Values of density, mean nearest-neighbour distance and lattice parameter c for 6 crystals of space group R-3m that contain selenium are given below. They were computed with VASP 6.6.1 using PBE+D4. The mean atomic mass listed for each crystal follows directly from its formula.

| crystal | density (g/cm³) | mean atomic mass (u) | mean nearest-neighbour distance (Å) | c (Å) |
|---|---|---|---|---|
| Sb2Se3 | 6.08 | 96 | 2.8355 | 28.092 |
| Bi2Se3 | 7.73 | 131 | 2.9048 | 28.384 |
| Sb2TeSe2 | 6.31 | 106 | 2.8799 | 28.568 |
| In2Se3 | 6.22 | 93 | 2.7205 | 27.290 |
| Bi2Te2Se | 7.89 | 150 | 3.0570 | 29.732 |
| As2Se3 | 5.74 | 77 | 2.6577 | 27.264 |

In most cases, the larger the lattice parameter c, the larger the mean nearest-neighbour distance. The tendency does not hold for Sb2TeSe2 compared with Bi2Se3. Although Sb2TeSe2 has the larger lattice parameter c (28.568 Å, against 28.384 Å for Bi2Se3), its mean nearest-neighbour distance of 2.8799 Å is smaller than the 2.9048 Å of Bi2Se3. Lattice parameter c ranges from 27.264 Å for As2Se3 to 29.732 Å for Bi2Te2Se. For As2Se3 27.264 Å, Sb2Se3 28.092 Å, Bi2Se3 28.384 Å, where only one element changes down its group, each step raises lattice parameter c.